The table holds calculated lattice parameter c, density and bulk modulus. It covers 11 crystals of space group P-31m that contain nitrogen. The method is PBEsol, and the program is the unnamed code.

| crystal | c (Å) | density (g/cm³) | bulk modulus (GPa) |
|---|---|---|---|
| W2N | 4.79 | 17.455 | 359 |
| Mo2N | 4.77 | 9.523 | 323 |
| Cr2N | 4.36 | 6.994 | 316 |
| Ta2N | 4.92 | 15.887 | 304 |
| Ta6CN2 | 4.91 | 15.670 | 297 |
| V6CN2 | 4.49 | 6.180 | 281 |
| Nb6CN2 | 4.94 | 8.239 | 270 |
| Zr6C5N | 5.38 | 6.845 | 237 |
| Ti2N | 4.72 | 5.099 | 215 |
| Ti6NO2 | 4.73 | 5.189 | 207 |
| Mn2FeC6N6 | 6.42 | 2.762 | 75 |

Crystals with a higher bulk modulus mostly have a higher density as well. Mo2N and Ta2N run against this tendency. The bulk modulus of Mo2N is higher, at 323 GPa against 304 GPa. Yet its density is lower, at 9.523 g/cm³ against 15.887 g/cm³. The series V6CN2 281 GPa, Nb6CN2 270 GPa, Ta6CN2 297 GPa replaces one element by the next one down its group. The bulk modulus does not follow a single direction. The bulk modulus ranges from 75 GPa for Mn2FeC6N6 to 359 GPa for W2N.